Calculated density, volume per atom and shortest interatomic distance of crystals of space group Pm-3m that contain nitrogen

For 15 crystals of space group Pm-3m that contain nitrogen, the table gives the density, volume per atom and shortest interatomic distance as obtained from PBEsol calculations carried out with the unnamed code. The mean atomic mass in the table is not a result of the calculations but follows directly from the chemical formula.

| crystal | density (g/cm³) | mean atomic mass (u) | volume per atom (Å³) | shortest distance (Å) |
|---|---|---|---|---|
| Ca3SbN | 3.8 | 51.2 | 22.2 | 2.401 |
| Ti3AlN | 4.5 | 36.9 | 13.6 | 2.043 |
| Sr3AsN | 4.6 | 70.4 | 25.6 | 2.520 |
| Sr3SbN | 4.9 | 79.7 | 27.0 | 2.566 |
| VN | 5.5 | 32.5 | 9.9 | 1.951 |
| Sr3BiN | 5.8 | 97.2 | 27.6 | 2.586 |
| Cu3N | 6.4 | 51.2 | 13.3 | 1.882 |
| Mn3SiN | 6.9 | 41.4 | 9.9 | 1.838 |
| Mn3ZnN | 7.8 | 48.8 | 10.3 | 1.863 |
| ZnNi3N | 8.3 | 51.1 | 10.2 | 1.855 |
| Co4N | 8.4 | 49.9 | 9.9 | 1.835 |
| Ni3CuN | 8.4 | 50.7 | 10.0 | 1.842 |
| Fe3PtN | 11.4 | 75.3 | 10.9 | 1.898 |
| TaN | 13.0 | 97.5 | 12.5 | 2.107 |
| W3N4 | 13.8 | 86.8 | 10.4 | 2.090 |

Only one element differs between the members of the series Sr3AsN 25.6 Å³, Sr3SbN 27.0 Å³, Sr3BiN 27.6 Å³, moving down a group, and the volume per atom increases throughout. The volume per atom and the shortest interatomic distance go roughly hand in hand: a larger volume per atom usually comes with a larger shortest interatomic distance. Cu3N and W3N4 go against this trend. Cu3N has the larger volume per atom of the two (13.3 Å³ against 10.4 Å³), yet its shortest interatomic distance, 1.882 Å, is smaller than that of W3N4, 2.090 Å. One more exception involves Mn3ZnN and VN. If we compare the two, the volume per atom of Mn3ZnN is larger, 10.3 Å³ against 9.9 Å³. Its shortest interatomic distance, however, is smaller: 1.863 Å for Mn3ZnN and 1.951 Å for VN. If we separate the 3 crystals that contain strontium from the others, their mean volume per atom is 26.7 Å³ against 11.9 Å³.